Density and volume per atom of crystals of two elements

Here we report the density and volume per atom for 19 crystals of two elements, all calculated with PBEsol using VASP 6.6.1.

```json
[
  {"crystal": "In2S", "structure": "Pn-3m", "density (g/cm³)": 3.490, "volume per atom (Å³)": 41.51},
  {"crystal": "SrY", "structure": "Cmmm", "density (g/cm³)": 3.843, "volume per atom (Å³)": 38.14},
  {"crystal": "EuCl2", "structure": "fluorite", "density (g/cm³)": 4.662, "volume per atom (Å³)": 26.46},
  {"crystal": "Cs3Sb", "structure": "Fm-3m", "density (g/cm³)": 4.673, "volume per atom (Å³)": 46.23},
  {"crystal": "Ti2Cu", "structure": "I4/mmm", "density (g/cm³)": 5.944, "volume per atom (Å³)": 14.83},
  {"crystal": "TaP4", "structure": "C2/c", "density (g/cm³)": 5.983, "volume per atom (Å³)": 16.92},
  {"crystal": "Ti3In", "structure": "P4/mmm", "density (g/cm³)": 6.110, "volume per atom (Å³)": 17.56},
  {"crystal": "PbF2", "structure": "rutile", "density (g/cm³)": 6.712, "volume per atom (Å³)": 20.22},
  {"crystal": "MoO2", "structure": "fluorite", "density (g/cm³)": 7.223, "volume per atom (Å³)": 9.80},
  {"crystal": "CaAg3", "structure": "Cu3Au type", "density (g/cm³)": 7.634, "volume per atom (Å³)": 19.78},
  {"crystal": "TiNi3", "structure": "Cu3Au type", "density (g/cm³)": 8.257, "volume per atom (Å³)": 11.26},
  {"crystal": "Gd2O3", "structure": "C2/m", "density (g/cm³)": 8.505, "volume per atom (Å³)": 14.16},
  {"crystal": "Fe3Pd", "structure": "Cmmm", "density (g/cm³)": 9.194, "volume per atom (Å³)": 12.37},
  {"crystal": "MoN", "structure": "rock salt", "density (g/cm³)": 9.222, "volume per atom (Å³)": 9.90},
  {"crystal": "InCo", "structure": "R-3m", "density (g/cm³)": 9.311, "volume per atom (Å³)": 15.49},
  {"crystal": "NiMo", "structure": "R-3m", "density (g/cm³)": 9.838, "volume per atom (Å³)": 13.05},
  {"crystal": "RhRu", "structure": "CsCl type", "density (g/cm³)": 12.244, "volume per atom (Å³)": 13.83},
  {"crystal": "TaCu", "structure": "C2/m", "density (g/cm³)": 13.620, "volume per atom (Å³)": 14.90},
  {"crystal": "VIr", "structure": "Cmmm", "density (g/cm³)": 15.090, "volume per atom (Å³)": 13.38}
]
```

The table's highest density belongs to VIr (15.090 g/cm³), its lowest to In2S (3.490 g/cm³). In most cases, a crystal whose density is higher has a smaller volume per atom. TaCu and MoO2 run against this tendency: TaCu has the higher density (13.620 g/cm³ against 7.223 g/cm³), yet its volume per atom is larger (14.90 Å³ against 9.80 Å³). TaCu is denser than MoO2 despite taking more volume per atom. The reason is the mean atomic mass, 122 u for TaCu against 43 u for MoO2.